### Results for crystals of space group P4/mmm: calculated volume per atom and formation energy

For each of 10 crystals of space group P4/mmm, the volume per atom and formation energy given in the table were obtained from SevenNet-0 calculations carried out with SevenNet.

| crystal | volume per atom (Å³) | formation energy (eV/atom) |
|---|---|---|
| TiCo6Mo | 11.6 | −0.17 |
| Sr2MgTeO6 | 13.3 | −2.14 |
| Sr2ZrTiO6 | 13.5 | −3.19 |
| LuPb2AsO6 | 13.8 | −1.65 |
| Sr2GaAuO4 | 15.1 | −1.73 |
| Cs2LaTa2O8 | 18.2 | −2.62 |
| Na2ClF | 18.7 | −2.18 |
| Y3InP2N2 | 19.2 | −0.96 |
| LiErAg2 | 21.0 | −0.23 |
| In2TeSe | 28.8 | −0.35 |

No consistent tendency in the formation energy can be read from the volume per atom for this set of crystals. Of all entries, TiCo6Mo has the highest formation energy and Sr2ZrTiO6 the lowest formation energy, at −0.17 eV/atom and −3.19 eV/atom respectively. The 5 crystals that contain oxygen have a mean formation energy of −2.27 eV/atom, compared with −0.78 eV/atom for the remaining ones. Calculations of this type leave open whether all of these crystals can be made. Several of them exist only on paper.